## Calculated work function, surface energy, density of states near the Fermi level and maximum atomic spin moment of films that contain chromium

The table below lists the work function, surface energy, density of states near the Fermi level and maximum atomic spin moment of 10 films that contain chromium, calculated with PBEsol in VASP.

\begin{tabular}{lrrrrrr}
\hline
crystal & crystal structure & film & work function (eV) & surface energy (J/m²) & DOS within 0.2 eV of the Fermi level (states/eV per atom) & max. spin moment of an atom (μB) \\
\hline
CrB2(10-11) & P6/mmm & 9.6 Å & 5.19 & 1.434 & 0.48 & 0.0 \\
Cr3NiSb4(10-10) & P-3m1 & 10.3 Å & 4.74 & 1.085 & 0.61 & 3.1 \\
CrPtTe4(10-10) & P-3m1 & 13.7 Å & 5.03 & 0.791 & 0.49 & 2.9 \\
Sr2CrO4(001) & I4/mmm & 6.3 Å & 2.57 & 0.651 & 0.42 & 1.7 \\
CrFeNiCu(110) & P4mm & 3.4 Å & 4.65 & 2.472 & 1.14 & 2.8 \\
CrO2(001) & P4\_2/mnm & 7.2 Å & 5.95 & 1.792 & 0.17 & 2.6 \\
CrSn2(0001) & P6\_422 & 9.9 Å & 4.17 & 0.595 & 0.81 & 3.4 \\
Hf2CrCN2(11-20) & P3m1 & 9.5 Å & 3.54 & 3.099 & 0.29 & 1.8 \\
Nb2CrCN2(001) & Immm & 9.2 Å & 3.47 & 1.982 & 0.43 & 2.2 \\
CrAgTe2(11-20) & P-3m1 & 4.2 Å & 4.76 & 0.355 & 0.51 & 3.1 \\
\hline
\end{tabular}

The maximum atomic spin moment ranges from 0.0 μB for CrB2(10-11) to 3.4 μB for CrSn2(0001). In general, a higher density of states near the Fermi level goes with a larger maximum atomic spin moment in this table, though not in every case. For CrB2(10-11) and CrO2(001), the tendency is reversed. Although CrB2(10-11) has the higher density of states near the Fermi level (0.48 states/eV per atom against 0.17 states/eV per atom), its maximum atomic spin moment of 0.0 μB is smaller than that of CrO2(001), 2.6 μB.